Below are the ionisation energy, electron affinity and band gap of 12 films with (010) faces. They were calculated with HSE06. The program was VASP 6.6.1. Before these calculations, the structures were relaxed with another method. That method was PBE.

| crystal | crystal structure | film | ionisation energy (eV) | electron affinity (eV) | band gap (eV) |
|---|---|---|---|---|---|
| KCdCl3(010) | Pnma | 6.1 Å | 8.139 | 3.205 | 4.93 |
| Si3Ge(010) | P2_1/m | 3.9 Å, H-capped | 6.060 | 2.417 | 3.64 |
| SiGeN2O(010) | Cm | 9.0 Å | 7.451 | 4.247 | 3.20 |
| Al4SbAsP2(010) | Cm | 8.1 Å | 5.796 | 4.005 | 1.79 |
| Ge2TeS(010) | Cm | 8.1 Å | 5.338 | 3.850 | 1.49 |
| AlIn4As5(010) | Cm | 6.5 Å | 5.416 | 4.319 | 1.10 |
| In3SbP2(010) | Imm2 | 13.1 Å | 4.970 | 3.957 | 1.01 |
| SnPbTeS(010) | Cm | 6.6 Å | 4.707 | 3.903 | 0.80 |
| Sb2Te2Se(010) | Pm | 14.7 Å | 5.202 | 4.471 | 0.73 |
| Pb5TeS4(010) | C2/m | 6.5 Å | 4.804 | 4.088 | 0.72 |
| AlGa2Sb2As(010) | Imm2 | 6.4 Å | 5.123 | 4.527 | 0.60 |
| GaIn2Sb2As(010) | Imm2 | 13.5 Å | 4.843 | 4.301 | 0.54 |

No crystal in the table has an ionisation energy above that of KCdCl3(010), which is 8.139 eV. None has an ionisation energy below that of SnPbTeS(010), which is 4.707 eV. Crystals with a larger band gap mostly have a higher ionisation energy as well. SnPbTeS(010) and AlGa2Sb2As(010) go against this tendency. The band gap of SnPbTeS(010) is larger, at 0.80 eV against 0.60 eV. Yet its ionisation energy is lower, at 4.707 eV against 5.123 eV. The mean ionisation energy is 5.013 eV for the 4 crystals that contain tellurium. It is 5.975 eV for all other crystals.